Maximum atomic spin moments of crystals of space group R3m that contain molybdenum

We run r2SCAN calculations in the unnamed code on 9 crystals of space group R3m that contain molybdenum and collect their maximum atomic spin moments in the table below. Unlike the other columns, the mean atomic mass follows from the formula rather than from the calculations.

| crystal | max. spin moment of an atom (μB) | mean atomic mass (u) |
|---|---|---|
| Nb2AlCo7Mo3 | 1.98 | 70 |
| Ta2Co7Mo4 | 1.88 | 89 |
| TiNb2Co7Mo3 | 1.94 | 72 |
| Nb2Co7WMo3 | 1.90 | 82 |
| Co7W3Mo3 | 1.87 | 96 |
| Nb2Co7Mo4 | 1.91 | 76 |
| ZrNb2Co7Mo3 | 1.90 | 75 |
| TaNb2Co7Mo3 | 1.91 | 82 |
| Ni3Ag4Mo | 0.81 | 88 |

Nb2AlCo7Mo3 has the largest maximum atomic spin moment in the table, 1.98 μB, and Ni3Ag4Mo has the smallest, 0.81 μB. When the maximum atomic spin moment goes up, the mean atomic mass mostly goes down. Take TaNb2Co7Mo3 and ZrNb2Co7Mo3. The maximum atomic spin moment of TaNb2Co7Mo3 is larger, 1.91 μB against 1.90 μB, but its mean atomic mass, 82 u, is higher than that of ZrNb2Co7Mo3, 75 u. Co7W3Mo3 and ZrNb2Co7Mo3 have almost the same maximum atomic spin moment, 1.87 μB and 1.90 μB, but their mean atomic mass differs clearly: 96 u against 75 u.